The table below gives the formation energy and lattice parameter a of 18 crystals of space group P3m1 that contain carbon. All values come from PBEsol calculations carried out in VASP.

| crystal | formation energy (eV/atom) | a (Å) |
|---|---|---|
| Ti3V3Al2C4 | -0.7225 | 2.98 |
| ZrTa5CN5 | -1.2280 | 2.99 |
| TiNb2CN2 | -1.2131 | 3.07 |
| Ti2TaSiC2 | -0.8553 | 3.08 |
| VSi4C5 | -0.1170 | 3.08 |
| TiTaWC3 | -0.5305 | 3.09 |
| ZrTi2CN2 | -1.5754 | 3.09 |
| ZrWC | -0.3859 | 3.12 |
| ZrNb3Al2C2 | -0.6227 | 3.13 |
| Si2GeC3 | -0.0476 | 3.13 |
| Si6GePb2C7 | 0.4005 | 3.20 |
| ZrHfWC3 | -0.6674 | 3.20 |
| Zr3Nb3C4 | -0.5749 | 3.21 |
| ZrSi2SnC2 | 0.2858 | 3.21 |
| VSnPbC | 0.7769 | 3.45 |
| Si4Ge2SnC3 | 0.3673 | 3.46 |
| AlWAsC | 0.3550 | 3.58 |
| Zn3SeC | 0.2961 | 3.63 |

Zn3SeC shows the largest lattice parameter a in the table (3.63 Å), while Ti3V3Al2C4 shows the smallest (2.98 Å). The table shows a general tendency for the formation energy to rise as the lattice parameter a rises. ZrHfWC3 and VSi4C5 depart from the trend. With a lattice parameter a of 3.20 Å, ZrHfWC3 exceeds VSi4C5 (3.08 Å), yet the formation energy of ZrHfWC3, -0.6674 eV/atom, is lower than that of VSi4C5, -0.1170 eV/atom. VSi4C5 and ZrTi2CN2 have nearly the same lattice parameter a, 3.08 Å and 3.09 Å, yet their formation energy differs clearly: -0.1170 eV/atom against -1.5754 eV/atom.